Mean nearest-neighbour distance and lattice parameter c of crystals of space group I-4

This table lists the mean nearest-neighbour distance and lattice parameter c of 10 crystals of space group I-4. We calculate all values with PBE0 in VASP.

| crystal | mean nearest-neighbour distance (Å) | c (Å) |
|---|---|---|
| InCdAgSiSe4 | 2.63 | 12.119 |
| Al2CuAgTe4 | 2.65 | 12.088 |
| CdAgAuSiSe4 | 2.42 | 11.967 |
| LiCdAgSiSe4 | 2.41 | 11.872 |
| CdCuAgSiSe4 | 2.40 | 11.414 |
| GaInCu2Se4 | 2.46 | 11.411 |
| Ga2CuAgSe4 | 2.45 | 11.120 |
| AlAu2BSe4 | 2.25 | 10.447 |
| AlAg2BSe4 | 2.26 | 10.151 |
| Na2AlBSe4 | 2.32 | 8.819 |

Na2AlBSe4 shows the smallest lattice parameter c (8.819 Å), while InCdAgSiSe4 shows the largest (12.119 Å). Crystals with a larger mean nearest-neighbour distance mostly have a larger lattice parameter c as well.

The tendency does not hold for GaInCu2Se4 and CdAgAuSiSe4. Although GaInCu2Se4 has a larger mean nearest-neighbour distance (2.46 Å, against 2.42 Å for CdAgAuSiSe4), its lattice parameter c of 11.411 Å is smaller than the 11.967 Å of CdAgAuSiSe4. Ga2CuAgSe4 and LiCdAgSiSe4 give another counterexample. Compared with LiCdAgSiSe4, Ga2CuAgSe4 shows a larger mean nearest-neighbour distance (2.45 Å versus 2.41 Å) together with a smaller lattice parameter c (11.120 Å versus 11.872 Å). For the 3 crystals that contain boron, the lattice parameter c averages 9.806 Å, compared with 11.713 Å for the rest.